For 7 films with (001) faces, the table gives the maximum atomic spin moment and density of states near the Fermi level that SIESTA yields at the PBE level. The crystal structures stem from an earlier PBEsol relaxation.

```
crystal	crystal structure	film	max. spin moment of an atom (μB)	DOS within 0.2 eV of the Fermi level (states/eV per atom)
CoCu3(001)	C2/c	3.5 Å	1.81	0.85
Fe(001)	bcc	4.2 Å	3.07	1.17
Co(001)	Fd-3m	5.9 Å	1.86	1.22
FeCo3Si4(001)	–	9 Å, Fe at the surface	1.34	0.74
VO2(001)	P4_2/mnm	7.0 Å	0.92	0.43
MnSe(001)	rock salt	5.2 Å	4.49	0.39
FeMoSi2(001)	P2_1	4.7 Å	1.86	0.87
```

The density of states near the Fermi level does not follow the maximum atomic spin moment in any clear way here. Of all entries, MnSe(001) has the largest maximum atomic spin moment, at 4.49 μB, and VO2(001) has the smallest, at 0.92 μB.